### Computed bulk modulus, elastic constant C44, elastic constant C33 and volume per atom, crystals that contain aluminium

For each of 9 crystals that contain aluminium, the file records the bulk modulus, elastic constant C44, elastic constant C33 and volume per atom as calculated with SevenNet-0 using SevenNet 0.13.0.

\begin{tabular}{lrrrrr}
\hline
crystal & structure & bulk modulus (GPa) & C44 (GPa) & C33 (GPa) & volume per atom (Å³) \\
\hline
Al2Ga3InSb6 & P3m1 & 42.31 & 14 & 66.67 & 31.197 \\
AlAuTeSe & R3m & 45.11 & 6 & 48.78 & 28.431 \\
AlInS3 & P6\_3/mmc & 76.30 & 33 & 132.93 & 21.239 \\
Al2RhRu & P4/mmm & 188.76 & 63 & 258.06 & 13.579 \\
Al2CoPt & P4/mmm & 168.68 & 61 & 218.13 & 13.122 \\
AlFeBi2O6 & R3 & 69.83 & 47 & 132.97 & 11.968 \\
AlRuBi2O6 & P4/mmm & 193.24 & 31 & 297.12 & 11.940 \\
YTiAl2O6 & P-3m1 & 179.30 & 117 & 281.99 & 11.011 \\
AlInO3 & R32 & 179.32 & 69 & 261.71 & 10.913 \\
\hline
\end{tabular}

Sorting the table by elastic constant C33 shows that the bulk modulus is mostly higher where the elastic constant C33 is higher, though not in every case. YTiAl2O6 and Al2RhRu go against this tendency. The elastic constant C33 of YTiAl2O6 is higher (281.99 GPa compared with 258.06 GPa), but its bulk modulus, at 179.30 GPa, is lower than the 188.76 GPa of Al2RhRu. At 193.24 GPa, the bulk modulus of AlRuBi2O6 is the highest in the table, whereas that of Al2Ga3InSb6, at 42.31 GPa, is the lowest.